Calculated Fermi velocity and maximum atomic spin moment of crystals of three elements

The 6 crystals of three elements in the table were treated with PBE+U in the unnamed plane-wave code, and their Fermi velocity and maximum atomic spin moment are given as calculated. Before these calculations, the geometries were relaxed with PBEsol. The mean atomic mass is independent of the calculations, being determined by the formula.

| crystal | structure | mean Fermi velocity (×10⁵ m/s) | mean atomic mass (u) | max. spin moment of an atom (μB) |
|---|---|---|---|---|
| TmInFe2 | Heusler | 1.5 | 98.9 | 2.3 |
| ErZrC2 | R-3m | 6.7 | 70.6 | 3.0 |
| TmInAu2 | Heusler | 8.9 | 169.4 | 1.0 |
| TmInCu2 | Heusler | 1.4 | 102.7 | 1.5 |
| ErVC2 | R-3m | 4.6 | 60.6 | 3.0 |
| TmInAg2 | Heusler | 1.5 | 124.9 | 1.4 |

The mean atomic mass broadly decreases as the maximum atomic spin moment increases across the table. The maximum atomic spin moment decreases steadily down the group in TmInCu2 1.5 μB, TmInAg2 1.4 μB, TmInAu2 1.0 μB.